**Computed electron affinity and minimum direct gap for a set of films that contain nitrogen**

This table contains 7 films that contain nitrogen. For each, the electron affinity and minimum direct gap were calculated with MS2 in VASP. The crystal structures were relaxed beforehand with PBEsol.

| crystal | crystal structure | film | electron affinity (eV) | minimum direct gap (eV) |
|---|---|---|---|---|
| K4SeC4S3N4(010) | – | 13 Å, Se at the surface | 1.58 | 4.5 |
| AlBN2(11-20) | P3m1 | 5.7 Å | 2.60 | 2.5 |
| AlGaPN(11-20) | P3m1 | 3.5 Å | 3.13 | 2.6 |
| BN(110) | zinc blende | 5.1 Å | 3.60 | 3.8 |
| BC2N(110) | P222_1 | 5.1 Å | 3.98 | 2.0 |
| ScAlN2(10-10) | R-3m | 5.3 Å | 4.01 | 0.6 |
| Al2GaP2N(11-20) | P3m1 | 5.5 Å | 4.63 | 1.0 |

As a tendency, the crystals with the larger electron affinities have the smaller minimum direct gaps. BN(110) and AlBN2(11-20) depart from this tendency. The electron affinity of BN(110) is larger (3.60 eV against 2.60 eV), but its minimum direct gap is larger (3.8 eV against 2.5 eV). The electron affinity is largest for Al2GaP2N(11-20), at 4.63 eV, and smallest for K4SeC4S3N4(010), at 1.58 eV.